Here 13 crystals that contain boron are set side by side by their mean nearest-neighbour distance, bulk modulus and maximum zone-centre phonon frequency without LO shift. Every value was computed with PET-OMAD-S using UPET.

```
crystal           mean nearest-neighbour distance (Å)  bulk modulus (GPa)  max. phonon at Γ, no LO shift (cm⁻¹)
Sc3InB (Pm-3m)                                   2.51                75.1                                 435.6
GaCu2BS4 (I-4)                                   2.06                99.4                                 609.8
Al3BAs2P2 (P3m1)                                 2.25                84.5                                 677.9
ScAl2B5P8 (Cm)                                   2.07               100.0                                 682.6
In3BP4 (R3m)                                     2.33                73.2                                 697.4
RuB2 (Fddd)                                      2.01               293.1                                 699.0
Ti3AlB (Pm-3m)                                   2.29               129.9                                 700.0
AlGaBP3 (P3m1)                                   2.16                97.2                                 702.4
V6BC3 (Amm2)                                     2.02               291.8                                 724.6
ScVB2 (Pmn2_1)                                   2.05               175.8                                 758.2
AlBN2 (P-4m2)                                    1.69               261.1                                 922.2
BaB6 (Pm-3m)                                     1.94               147.6                                1090.7
GaInB2N4 (R3m)                                   1.69               213.8                                1154.4
```

A near tie in mean nearest-neighbour distance (2.02 Å for V6BC3, 2.05 Å for ScVB2) does not carry over to the bulk modulus, which is 291.8 GPa for V6BC3 and 175.8 GPa for ScVB2. The mean nearest-neighbour distance and the bulk modulus tend to pull in opposite directions: where the mean nearest-neighbour distance is larger, the bulk modulus is usually lower. RuB2 and GaInB2N4 go against the tendency: RuB2 has the larger mean nearest-neighbour distance of the two (2.01 Å against 1.69 Å), while its bulk modulus is higher (293.1 GPa against 213.8 GPa).